Calculated values of distance to the site's neighbours, substitution energy and change in volume per atom across antimony-doped crystals

Below we give the distance to the site's neighbours, substitution energy and change in volume per atom for 8 antimony-doped crystals, as calculated with rev-vdW-DF2 in Quantum ESPRESSO.

```
crystal,crystal structure,defect,mean distance to neighbours (Å),substitution energy (eV),change in volume (%)
ZrWTe3Se,P3m1,"Sb-doped, cell of 24 atoms",2.960,3.4,1.2
HfTiTe2Se2,Pm,"Sb-doped, cell of 24 atoms",2.882,1.1,-0.8
TaMoTe2S2,P-6m2,"Sb-doped, cell of 24 atoms",2.662,3.2,5.8
Mo2Te3Se,P-6m2,"Sb-doped, cell of 36 atoms",2.777,1.4,0.1
Sc4GeTe7,P-3m1,"Sb-doped, cell of 36 atoms",2.967,1.1,-0.8
Mo4Te7Se,P3m1,"Sb-doped, cell of 36 atoms",2.737,1.0,-1.0
NbWMo2Se8,Pmm2,"Sb-doped, cell of 24 atoms",2.866,1.9,1.5
PbSe,Cmcm,"Sb-doped, cell of 24 atoms",3.164,1.9,1.0
```

A larger change in volume per atom mostly goes with a higher substitution energy in this set. One exception is Sb-doped TaMoTe2S2: its change in volume per atom is larger than that of Sb-doped ZrWTe3Se (5.8 % against 1.2 %), yet its substitution energy is lower (3.2 eV against 3.4 eV). The highest substitution energy belongs to Sb-doped ZrWTe3Se (3.4 eV) and the lowest substitution energy to Sb-doped Mo4Te7Se (1.0 eV). All defects are neutral, and their energies refer to atoms exchanged with the pure elements.